# Mean nearest-neighbour distance, electron affinity and ionisation energy calculated for films with (11-20) faces that contain arsenic

For 9 films with (11-20) faces that contain arsenic, the mean nearest-neighbour distance, electron affinity and ionisation energy were obtained from PBEsol calculations carried out in VASP 6.6.1, and the results are compiled below.

<table>
<tr><th>crystal</th><th>crystal structure</th><th>film</th><th>mean nearest-neighbour distance (Å)</th><th>electron affinity (eV)</th><th>ionisation energy (eV)</th></tr>
<tr><td>Al2AsP(11-20)</td><td>R3m</td><td>7.9 Å</td><td>2.364</td><td>4.413</td><td>5.6</td></tr>
<tr><td>AlGa4As3P2(11-20)</td><td>R3m</td><td>7.9 Å</td><td>2.377</td><td>4.186</td><td>5.2</td></tr>
<tr><td>GaInAsN(11-20)</td><td>P3m1</td><td>3.6 Å</td><td>2.068</td><td>3.798</td><td>5.2</td></tr>
<tr><td>Ga3As2N(11-20)</td><td>P3m1</td><td>5.6 Å</td><td>2.177</td><td>4.461</td><td>5.1</td></tr>
<tr><td>AlIn2SbAs2(11-20)</td><td>P3m1</td><td>6.5 Å</td><td>2.577</td><td>4.656</td><td>5.0</td></tr>
<tr><td>In5As4P(11-20)</td><td>R3m</td><td>8.6 Å</td><td>2.593</td><td>4.059</td><td>5.0</td></tr>
<tr><td>ZnSiSbAs(11-20)</td><td>–</td><td>8 Å, As at the surface</td><td>2.398</td><td>4.587</td><td>4.9</td></tr>
<tr><td>LuZnCuAs2(11-20)</td><td>P3m1</td><td>6.0 Å</td><td>2.487</td><td>4.087</td><td>4.3</td></tr>
<tr><td>KMgAs(11-20)</td><td>P6_3mc</td><td>4.5 Å</td><td>2.697</td><td>1.968</td><td>3.0</td></tr>
</table>

The upper end of the ionisation energy range is occupied by Al2AsP(11-20) (5.6 eV) and the lower end by KMgAs(11-20) (3.0 eV). Crystals with a higher ionisation energy tend to show a smaller mean nearest-neighbour distance. An exception is provided by In5As4P(11-20) and LuZnCuAs2(11-20): In5As4P(11-20) has the higher ionisation energy (5.0 eV against 4.3 eV), yet its mean nearest-neighbour distance is larger (2.593 Å against 2.487 Å).